## Degree of spin polarisation near the Fermi level and density of states near the Fermi level for a set of crystals of three elements

This table holds calculated values of the degree of spin polarisation near the Fermi level and density of states near the Fermi level for 9 crystals of three elements, obtained with PBEsol in GPAW 26.7.0 with local orbitals. The mean atomic mass is given by the formula and is not a calculated result.

```json
[
  {"crystal": "HfVO4", "structure": "Cmmm", "degree of spin polarisation (%)": 100.0, "DOS within 0.2 eV of the Fermi level (states/eV per atom)": 0.6, "mean atomic mass (u)": 49},
  {"crystal": "Mn2PBr", "structure": "P3m1", "degree of spin polarisation (%)": 66.3, "DOS within 0.2 eV of the Fermi level (states/eV per atom)": 0.6, "mean atomic mass (u)": 55},
  {"crystal": "Fe3Cu3Sb2", "structure": "P-4m2", "degree of spin polarisation (%)": 50.3, "DOS within 0.2 eV of the Fermi level (states/eV per atom)": 0.8, "mean atomic mass (u)": 75},
  {"crystal": "MnPdS2", "structure": "Pmm2", "degree of spin polarisation (%)": 42.1, "DOS within 0.2 eV of the Fermi level (states/eV per atom)": 0.5, "mean atomic mass (u)": 56},
  {"crystal": "Mn2PI", "structure": "P3m1", "degree of spin polarisation (%)": 40.2, "DOS within 0.2 eV of the Fermi level (states/eV per atom)": 0.8, "mean atomic mass (u)": 67},
  {"crystal": "LiFeAs", "structure": "P4/nmm", "degree of spin polarisation (%)": 35.6, "DOS within 0.2 eV of the Fermi level (states/eV per atom)": 0.6, "mean atomic mass (u)": 46},
  {"crystal": "Fe2SbTe", "structure": "P-6m2", "degree of spin polarisation (%)": 22.6, "DOS within 0.2 eV of the Fermi level (states/eV per atom)": 0.8, "mean atomic mass (u)": 90},
  {"crystal": "Co3SnC", "structure": "Pm-3m", "degree of spin polarisation (%)": 4.3, "DOS within 0.2 eV of the Fermi level (states/eV per atom)": 0.9, "mean atomic mass (u)": 62},
  {"crystal": "VWSi", "structure": "half-Heusler", "degree of spin polarisation (%)": 0.2, "DOS within 0.2 eV of the Fermi level (states/eV per atom)": 0.9, "mean atomic mass (u)": 88}
]
```

Crystals with a higher density of states near the Fermi level tend to have a lower degree of spin polarisation near the Fermi level, though the relation is not strict. An exception is Fe3Cu3Sb2: its density of states near the Fermi level of 0.8 states/eV per atom is higher than that of LiFeAs (0.6 states/eV per atom), while its degree of spin polarisation near the Fermi level of 50.3 % is higher than that of LiFeAs (35.6 %). The degree of spin polarisation near the Fermi level ranges from 0.2 % for VWSi to 100.0 % for HfVO4.